# Results for point defects in crystals that contain tellurium: maximum atomic spin moment and maximum gap near the Fermi level

This memo covers 11 point defects in crystals that contain tellurium. For each, maximum atomic spin moment and maximum gap near the Fermi level were calculated with HSE06, using VASP. Before these calculations, the structures were relaxed with PBEsol.

```
crystal	crystal structure	defect	max. spin moment of an atom (μB)	max. gap near the Fermi level (eV)
Mo2TeSeS2	–	25% Fe, sheet	3.041	0.222
KInTe2	I4/mcm	Pb-doped, cell of 32 atoms	0.111	0.684
Zn3Cd2Te2Se3	R3m	Bi-doped, cell of 30 atoms	0.236	0.777
MoTeS	–	14.3% P, sheet	0.194	0.826
CrGeTe3	–	Te-on-Cr antisite, sheet, cell of 30 atoms	3.276	0.858
InTe	–	5.56% Pb, sheet	0.147	0.883
CdTe	I-4m2	In-doped, +0.75% biaxial strain in the (001) plane, cell of 32 atoms	0.098	1.052
ZnCdTe2	I-42d	Zn vacancy, cell of 31 atoms	0.213	1.468
ScTeCl	–	8.33% Si, sheet	0.236	1.502
MnCd4Te5	I-4	Te vacancy (next to 4 Cd), cell of 29 atoms	4.474	2.031
BeTe	wurtzite	Be vacancy, cell of 47 atoms	0.168	2.363
```

Knowing the maximum atomic spin moment of a crystal in this table does not help predict its maximum gap near the Fermi level. The maximum atomic spin moment of the Te vacancy in MnCd4Te5 is the largest in the set (4.474 μB). The maximum atomic spin moment of In-doped CdTe is the smallest (0.098 μB).